For 9 crystals that contain antimony, we calculated the Young's modulus, longitudinal speed of sound and volume per atom with PBE, using VASP, and collect the results in the following table.

\begin{tabular}{lrrr}
\hline
crystal & Young's modulus (GPa) & longitudinal speed of sound (km/s) & volume per atom (Å³) \\
\hline
Al3Sb2As (P3m1) & 78.47 & 4.9 & 27.97 \\
Al3SbAsP (P3m1) & 92.87 & 5.7 & 24.69 \\
In4Sb3As (P-43m) & 50.19 & 3.5 & 34.72 \\
AlGa3SbP3 (Amm2) & 102.68 & 5.4 & 23.07 \\
GaIn2Sb3 (Imm2) & 55.04 & 3.6 & 34.25 \\
NaSbO2 (C2/c) & 44.04 & 3.4 & 16.17 \\
LiMgSb (half-Heusler) & 45.55 & 4.0 & 21.64 \\
K3Sb (P6\_3/mmc) & 15.94 & 3.0 & 44.17 \\
In4SbAsP2 (R3m) & 61.92 & 4.0 & 29.64 \\
\hline
\end{tabular}

In most cases, a higher Young's modulus goes together with a higher longitudinal speed of sound. A comparison of GaIn2Sb3 with LiMgSb runs against this tendency: GaIn2Sb3 has a higher Young's modulus (55.04 GPa against 45.55 GPa), and yet its longitudinal speed of sound, 3.6 km/s, is lower than the 4.0 km/s of LiMgSb.